So far, 12 crystals that contain sulfur have been calculated with PBEsol+D3(BJ) in PySCF, and their band gaps are listed in the table. These results rest on structures relaxed earlier with PBEsol. The column of mean atomic masses follows from each formula and needs no calculation.

\begin{tabular}{lrr}
\hline
crystal & mean atomic mass (u) & band gap (eV) \\
\hline
HgPbTeS (R3m) & 141.9 & 0.000 \\
InAgS2 (I-42d) & 71.7 & 0.181 \\
Rb2S (antifluorite) & 67.7 & 1.990 \\
Zn2Cd2SeS3 (P3m1) & 66.3 & 0.709 \\
In2S3 (P6\_1) & 65.2 & 1.614 \\
Sr3SO2 (P-3m1) & 54.5 & 2.308 \\
AlGaIn2S6 (P-6m2) & 51.9 & 0.255 \\
ZnS (wurtzite) & 48.7 & 2.087 \\
ZnS (zinc blende) & 48.7 & 1.990 \\
GeS2 (I-42d) & 45.6 & 2.377 \\
K4SeS (P4/mmm) & 44.6 & 2.308 \\
K2S (antifluorite) & 36.8 & 2.474 \\
\hline
\end{tabular}

As a rule, a larger band gap goes along with a lower mean atomic mass in this table. The trend does not hold for Rb2S and AlGaIn2S6. Although Rb2S has the larger band gap (1.990 eV against 0.255 eV), its mean atomic mass is higher: 67.7 u against 51.9 u. Taking the 3 crystals that contain indium separately, their mean band gap is 0.683 eV, and that of the others 1.805 eV.